Chlorine-doped crystals, calculated maximum gap near the Fermi level and maximum atomic spin moment

The table lists maximum gap near the Fermi level and maximum atomic spin moment for 11 chlorine-doped crystals. All values were calculated at the HSE06 level with VASP 6.6.1. The geometries come from an earlier relaxation with r2SCAN.

```
crystal    crystal structure                      defect  max. gap near the Fermi level (eV)  max. spin moment of an atom (μB)
Cu2SiS3               Cmc2_1  Cl-doped, cell of 36 atoms                               1.022                               0.2
Ca3GeO                 Pm-3m  Cl-doped, cell of 40 atoms                               0.267                               0.0
SrRu2O6                P-31m  Cl-doped, cell of 27 atoms                               0.833                               2.1
Mn2CrO4                 C2/c  Cl-doped, cell of 28 atoms                               1.492                               4.5
FeF3                    R-3c  Cl-doped, cell of 32 atoms                               3.261                               4.4
BN                  wurtzite  Cl-doped, cell of 72 atoms                               4.798                               0.2
GeNi2O4               spinel  Cl-doped, cell of 56 atoms                               1.337                               1.7
LuScAl2O6              P-3m1  Cl-doped, cell of 30 atoms                               4.904                               0.2
MgCu2SiS4             Pmn2_1  Cl-doped, cell of 32 atoms                               1.606                               0.3
CaCrF4                I4/mcm  Cl-doped, cell of 24 atoms                               4.151                               3.7
RuS2                    Pa-3  Cl-doped, cell of 24 atoms                               0.359                               0.4
```

We see no clear pattern between maximum atomic spin moment and maximum gap near the Fermi level in this set. The mean maximum gap near the Fermi level is 0.996 eV for the 3 crystals that contain sulfur. It is 2.630 eV for all other entries. Cl-doped LuScAl2O6 has the largest maximum gap near the Fermi level here (4.904 eV). Cl-doped Ca3GeO has the smallest (0.267 eV).